This table holds calculated values of density and Drude plasma energy for 14 crystals of two elements. The calculations used PBEsol and were run in Quantum ESPRESSO 7.5.

\begin{tabular}{lrrr}
\hline
crystal & structure & density (g/cm³) & Drude plasma energy (eV) \\
\hline
PtIr & R-3m & 22.18 & 8.56 \\
TaW3 & Cmmm & 18.93 & 6.71 \\
InPt3 & Cu3Au type & 18.33 & 4.96 \\
CuAu3 & Pmm2 & 17.23 & 8.19 \\
Ir2P & antifluorite & 16.29 & 7.82 \\
W3Mo2 & I4/mmm & 15.91 & 7.84 \\
HgPd & P4/mmm & 15.01 & 6.66 \\
TiW2 & CdI2 type & 14.74 & 6.08 \\
Al3Os2 & I4/mmm & 11.26 & 4.42 \\
CoPd & P4/mmm & 10.78 & 6.76 \\
NbSi2 & I4/mmm & 5.71 & 5.33 \\
Al3Ni & R-3m & 4.09 & 6.35 \\
LiTi2 & I4/mmm & 3.20 & 3.60 \\
KBa & CsCl type & 2.27 & 2.92 \\
\hline
\end{tabular}

At the top of the Drude plasma energy range stands PtIr with 8.56 eV. At the bottom stands KBa with 2.92 eV. The Drude plasma energy and the density tend to move together. Where the Drude plasma energy is higher, the density is mostly higher too. CoPd and InPt3 go against this tendency. CoPd has the higher Drude plasma energy (6.76 eV against 4.96 eV), yet its density, 10.78 g/cm³, is lower than that of InPt3, 18.33 g/cm³. With Drude plasma energies of 6.71 eV and 6.76 eV, TaW3 and CoPd are close in Drude plasma energy. Their densities differ clearly, at 18.93 g/cm³ and 10.78 g/cm³.